For this exercise we took 14 point defects in crystals that contain sulfur and calculated their maximum shift of a host atom and outward shift of the neighbours with PET-OMat-S, using UPET 0.3.1. The results are in the table.

```
crystal     crystal structure                                                                defect  max. shift of a host atom (Å)  mean outward shift of neighbours (Å)
NbS2                        –                                    S vacancy, sheet, cell of 35 atoms                            0.7                                  0.25
Cd4Te2SeS                 R3m                                    Te-on-S antisite, cell of 32 atoms                            0.2                                  0.19
Na4MnSN2               P4/mmm                                     S-on-N antisite, cell of 32 atoms                            1.2                                  0.16
Cu3PS4                 Pmn2_1                                    Cu-on-P antisite, cell of 32 atoms                            0.1                                  0.13
Sn2SeS3                     –                                    S vacancy, sheet, cell of 35 atoms                            0.6                                  0.12
Pb4TeSeS2                P2/m                                   Te-on-Se antisite, cell of 32 atoms                            0.1                                  0.09
WS2                         –                                    W vacancy, sheet, cell of 35 atoms                            0.1                                  0.03
ScTlS2               P6_3/mmc  Sc vacancy, +1% biaxial strain in the (0001) plane, cell of 31 atoms                            0.7                                 -0.01
Zn2SeS                   P3m1                      S-on-Se antisite (site 1 of 2), cell of 32 atoms                            0.1                                 -0.08
Zn2CdHgS4                 R3m                                          Cd vacancy, cell of 31 atoms                            0.1                                 -0.11
CdZnS2                   P3m1                            Cd vacancy (site 3 of 4), cell of 47 atoms                            0.2                                 -0.16
Bi2Te2S                     –                                   Te vacancy, sheet, cell of 34 atoms                            0.4                                 -0.17
Zn7TeSe2S4                R3m                             S vacancy (site 3 of 4), cell of 41 atoms                            0.8                                 -0.19
SiGe3S8                    C2                             S vacancy (site 2 of 4), cell of 23 atoms                            0.5                                 -0.38
```

We also compared the maximum shift of a host atom with the outward shift of the neighbours, but in this table the two showed no clear relation.